Listed here are 6 crystals that contain iodine with their minimum direct gap, maximum zone-centre phonon frequency without LO shift and volume per atom. The values were calculated with PBEsol, using VASP.

\begin{tabular}{lrrr}
\hline
crystal & minimum direct gap (eV) & max. phonon at Γ, no LO shift (cm⁻¹) & volume per atom (Å³) \\
\hline
K3BaSe2I (P4/mmm) & 1.02 & 158 & 41.67 \\
AgI (wurtzite) & 1.23 & 124 & 33.50 \\
NaAg2IBr2 (P3m1) & 1.24 & 168 & 25.52 \\
CsPbIBr2 (P4/mmm) & 1.25 & 89 & 43.46 \\
PbI2 (Pnma) & 2.37 & 115 & 37.10 \\
BaHI (P4/nmm) & 2.42 & 800 & 27.37 \\
\hline
\end{tabular}

The minimum direct gap and the volume per atom show no clear relation in this table. No crystal in the table exceeds the minimum direct gap of BaHI, which is 2.42 eV, and none falls below that of K3BaSe2I, which is 1.02 eV. Close agreement in minimum direct gap between AgI and CsPbIBr2 (1.23 eV against 1.25 eV) is not matched in volume per atom, where the values are 33.50 Å³ and 43.46 Å³.